**Crystals of space group R3c: band gap and maximum lasting d-shell moment**

For 8 crystals of space group R3c, I computed the band gap and maximum lasting d-shell moment with w2dynamics 1.1.5 on the bands of Quantum ESPRESSO 7.5 at the PBEsol+DMFT level, and the results are collected in the following table. All structures had first been relaxed using r2SCAN. DMFT describes the paramagnet at 600 K.

| crystal | band gap (eV) | max. lasting moment of a d shell (μB) |
|---|---|---|
| LiNbS3 | 1.1 | 0.1 |
| CdTiO3 | 4.0 | 0.1 |
| TiFeO3 | 1.8 | 3.8 |
| CrBiO3 | 2.4 | 2.9 |
| MgTiO3 | 4.8 | 0.0 |
| VGaO3 | 1.5 | 2.0 |
| LiNbSe3 | 0.9 | 0.0 |
| LiNbO3 | 4.8 | 0.0 |

For LiNbO3 0.0 μB, LiNbS3 0.1 μB, LiNbSe3 0.0 μB, which varies only one element down a group of the periodic table, the maximum lasting d-shell moment changes direction along the way. In this table, the maximum lasting d-shell moment and the band gap show no clear relation to each other. The 3 crystals that contain niobium have a mean maximum lasting d-shell moment of 0.0 μB, and the others one of 1.8 μB.